The table we put together listed the density of states near the Fermi level and maximum atomic spin moment of 8 point defects in crystals that contain manganese, all calculated with PBEsol in GPAW.

```
crystal   crystal structure                                           defect  DOS within 0.4 eV of the Fermi level (states/eV per atom)  max. spin moment of an atom (μB)
MnFe              CsCl type              Fe-on-Mn antisite, cell of 32 atoms                                                      1.277                               2.1
MnCo4Ni3              P-4m2                                         6.25% Fe                                                      1.141                               2.9
Mn3Ge            Cu3Au type                                         12.5% Si                                                      1.073                               1.7
Mn2Ge              P6_3/mmc                                           25% As                                                      0.973                               1.9
MnS2                   Pa-3                      S vacancy, cell of 23 atoms                                                      0.778                               1.5
MnTe2                  Pa-3                       Bi-doped, cell of 24 atoms                                                      0.743                               3.3
MnGa                 P4/mmm  25% Mo, +1.5% biaxial strain in the (001) plane                                                      0.573                               2.7
LiMnAs               P4/nmm                                           25% Sn                                                      0.543                               2.2
```

The maximum atomic spin moments and densities of states near the Fermi level in the table did not line up in any clear way. The Fe-on-Mn antisite in MnFe stood out with the highest density of states near the Fermi level of the set, 1.277 states/eV per atom, and LiMnAs with 25% Sn with the lowest density of states near the Fermi level, 0.543 states/eV per atom.